**A comparison of density of states near the Fermi level, surface energy and work function in films with (001) faces that contain antimony**

This section looks at 10 films with (001) faces that contain antimony. For each of them, the density of states near the Fermi level, surface energy and work function were calculated with PBE, using GPAW.

| crystal | crystal structure | film | DOS within 0.2 eV of the Fermi level (states/eV per atom) | surface energy (J/m²) | work function (eV) |
|---|---|---|---|---|---|
| NiSb2(001) | Pnnm | 11.7 Å | 0.55 | 0.84 | 4.574 |
| In2Ni3Sb2(001) | C2/m | 5.1 Å | 0.53 | 0.76 | 4.300 |
| PdBiSb(001) | P-1 | 12.6 Å | 0.51 | 0.32 | 3.993 |
| Ni3Sn2Sb2(001) | C2/m | 15.5 Å | 0.50 | 0.64 | 4.168 |
| NiSbS(001) | P2_13 | 11.9 Å | 0.48 | 0.44 | 4.659 |
| PdSbS(001) | P2_13 | 9.4 Å | 0.44 | 0.41 | 4.767 |
| PdSbTe(001) | P2_13 | 10.0 Å | 0.42 | 0.37 | 4.525 |
| AuSb2(001) | Pa-3 | 13.6 Å | 0.40 | 0.33 | 4.370 |
| ScSb(001) | rock salt | 8.8 Å | 0.19 | 0.54 | 4.149 |
| YSb(001) | rock salt | 12.4 Å | 0.12 | 0.53 | 4.086 |

Among these crystals, the work function is largest for PdSbS(001) (4.767 eV) and smallest for PdBiSb(001) (3.993 eV). For this set of crystals, the density of states near the Fermi level does not follow the work function in any obvious way. The density of states near the Fermi level of Ni3Sn2Sb2(001) is 0.50 states/eV per atom and that of ScSb(001) is 0.19 states/eV per atom, a clear difference, even though their work function is nearly the same (4.168 eV and 4.149 eV).